All values in the table were calculated with r2SCAN using the unnamed code. They cover the distance to the site's neighbours and gap between filled and empty levels of 16 selenium-doped crystals.

| crystal | crystal structure | defect | mean distance to neighbours (Å) | gap between filled and empty levels (eV) |
|---|---|---|---|---|
| Mg3BN3 | P6_3/mmc | Se-doped, cell of 56 atoms | 2.4313 | 0.000 |
| In6SbAs5 | Pm | Se-doped, cell of 24 atoms | 2.7684 | 0.000 |
| Al5GaAs6 | Pmm2 | Se-doped, cell of 48 atoms | 2.5615 | 0.000 |
| Zn3P2 | P4_2/nmc | Se-doped, cell of 40 atoms | 2.4730 | 0.000 |
| PbO2 | Pa-3 | Se-doped, cell of 24 atoms | 2.6090 | 0.000 |
| Al2AsP | P3m1 | Se-doped, cell of 48 atoms | 2.5417 | 0.000 |
| K2PdBr4 | P4/mmm | Se-doped, cell of 28 atoms | 2.3507 | 0.525 |
| SnO2 | P4_2/mnm | Se-doped, cell of 24 atoms | 2.4552 | 0.834 |
| ZnO | zinc blende | Se-doped, cell of 32 atoms | 2.3439 | 1.023 |
| ZnS | P6_3mc | Se-doped, cell of 36 atoms | 2.6405 | 1.499 |
| WMoS4 | – | Se-doped, sheet, cell of 36 atoms | 2.5351 | 1.757 |
| Sr3MoO6 | P2_1/c | Se-doped, cell of 40 atoms | 2.6454 | 2.117 |
| CaTa4O11 | P6_322 | Se-doped, cell of 32 atoms | 2.5876 | 2.381 |
| La2O3 | P-3m1 | Se-doped, cell of 45 atoms | 2.8088 | 3.614 |
| Y2O3 | Ia-3 | Se-doped, cell of 40 atoms | 2.6786 | 3.620 |
| SiO2 | P3_221 | Se-doped, cell of 27 atoms | 2.2402 | 4.748 |

In this set, knowing the gap between filled and empty levels gives no useful indication of the distance to the site's neighbours. The distance to the site's neighbours ranges from 2.2402 Å for Se-doped SiO2 to 2.8088 Å for Se-doped La2O3.